Below are calculated density of states near the Fermi level, degree of spin polarisation near the Fermi level and maximum atomic spin moment for 6 crystals that contain niobium. The calculations used PBE and ran in CP2K. The atom positions and cell shapes come from an earlier relaxation with PBEsol. The mean atomic mass is bookkeeping. It follows from the formula of each crystal.

| crystal | structure | DOS within 0.2 eV of the Fermi level (states/eV per atom) | degree of spin polarisation (%) | max. spin moment of an atom (μB) | mean atomic mass (u) |
|---|---|---|---|---|---|
| BaNbMnAs2 | I-4m2 | 0.47 | 29.55 | 3.24 | 87.00 |
| Sr2NbRuO6 | C2/m | 0.31 | 82.25 | 0.80 | 46.52 |
| NbMn2RuO6 | R3 | 0.36 | 99.91 | 4.61 | 39.98 |
| NbVMn2O6 | R3 | 0.45 | 99.18 | 4.73 | 34.97 |
| NbVO4 | Cmmm | 0.51 | 82.00 | 1.80 | 34.64 |
| TiNbO4 | I-4m2 | 0.54 | 65.32 | 0.54 | 34.13 |

The density of states near the Fermi level ranges from 0.31 states/eV per atom for Sr2NbRuO6 up to 0.54 states/eV per atom for TiNbO4. Sort the crystals by degree of spin polarisation near the Fermi level, and the density of states near the Fermi level mostly falls as you go.

Not every crystal fits. NbMn2RuO6 has a higher degree of spin polarisation near the Fermi level than Sr2NbRuO6, 99.91 % against 82.25 %. Yet its density of states near the Fermi level is higher, 0.36 states/eV per atom against 0.31 states/eV per atom. Sr2NbRuO6 and NbVO4 have nearly the same degree of spin polarisation near the Fermi level, 82.25 % and 82.00 %. Their density of states near the Fermi level differs clearly, though: 0.31 states/eV per atom against 0.51 states/eV per atom.